**Overview of the calculated band gaps of crystals of four elements**

The table collects the calculated band gaps of 8 crystals of four elements, obtained with PBEsol as implemented in GPAW. The crystal structures had previously been relaxed with PBE. The column of mean atomic masses is given by the formula of each crystal rather than by the calculations.

```
crystal,structure,mean atomic mass (u),band gap (eV)
InGeBiTe4,I-4m2,129.55,0.000
SnPbSeS,Pmm2,109.24,0.000
ZrTiW2Si4,Pm,77.39,0.000
B4BiSbAs2,P-42m,65.48,0.568
NbAlWN3,P-62m,57.62,0.000
Li2NbBiO6,R3,41.18,1.489
SrZrFe2O6,R32,38.65,0.900
Na2CuC2O6,P2_1/c,20.87,0.633
```

Crystals with a larger band gap tend to have a lower mean atomic mass. One deviation is seen for Li2NbBiO6 compared with Na2CuC2O6: the band gap is larger for Li2NbBiO6 (1.489 eV) than for Na2CuC2O6 (0.633 eV), whereas the mean atomic mass of Li2NbBiO6 (41.18 u) is higher than that of Na2CuC2O6 (20.87 u). Averaged over the 3 crystals that contain oxygen, the band gap is 1.007 eV. For the other crystals, the average is 0.114 eV.

Whether all of these crystals can be made is not shown by calculations of this kind, and several exist only on paper.